### Calculated minimum direct gaps of crystals of space group P-3m1

The following values of minimum direct gaps for 8 crystals of space group P-3m1 are calculated, not measured. The calculations used PW91 as implemented in Quantum ESPRESSO. Before these calculations, the structures had been relaxed using PBEsol. The mean atomic mass given for each crystal follows from its formula alone.

| crystal | mean atomic mass (u) | minimum direct gap (eV) |
|---|---|---|
| Li2CuCl3 | 30.63 | 2.6 |
| LiSbS2 | 48.21 | 1.2 |
| Sc2O3 | 27.58 | 3.9 |
| Li2CuI3 | 76.35 | 1.9 |
| La2SO2 | 68.38 | 3.3 |
| LuYO3 | 62.37 | 4.5 |
| Li2CuBr3 | 52.86 | 2.1 |
| CsRbCl2 | 72.32 | 5.1 |

The mean atomic mass and the minimum direct gap do not appear to be related in any consistent way here. Crystals that contain lithium, of which there are 4, have a mean minimum direct gap of 1.9 eV. The rest average 4.2 eV.